For 8 films with (100) faces, the band gap and ionisation energy were calculated with rSCAN using VASP 6.6.1, and the results are given below. Before these calculations, all structures had been relaxed with PBE.

| crystal | crystal structure | film | band gap (eV) | ionisation energy (eV) |
|---|---|---|---|---|
| SiGeO4(100) | Cmmm | 12.3 Å | 3.18 | 8.5 |
| HfTiO4(100) | I-4m2 | 7.8 Å | 3.31 | 7.2 |
| ZrO2(100) | I4_1/amd | 10.1 Å | 4.17 | 6.8 |
| Al2InAs2P(100) | Imm2 | 4.1 Å | 2.17 | 5.8 |
| MgHg2Te2Se(100) | I-4m2 | 9.2 Å | 1.10 | 5.6 |
| Al3Ga2As5(100) | I-4m2 | 6.1 Å | 0.56 | 5.5 |
| PrClO(100) | P4/nmm | 4.0 Å | 1.07 | 5.3 |
| Al3SbAs2(100) | I-4m2 | 8.3 Å | 1.06 | 5.3 |

A larger band gap is, as a rule, accompanied by a higher ionisation energy. Compare ZrO2(100) and SiGeO4(100): the band gap is 4.17 eV for ZrO2(100) and 3.18 eV for SiGeO4(100), while the ionisation energy is 6.8 eV and 8.5 eV. So the crystal with the larger band gap here has the lower ionisation energy.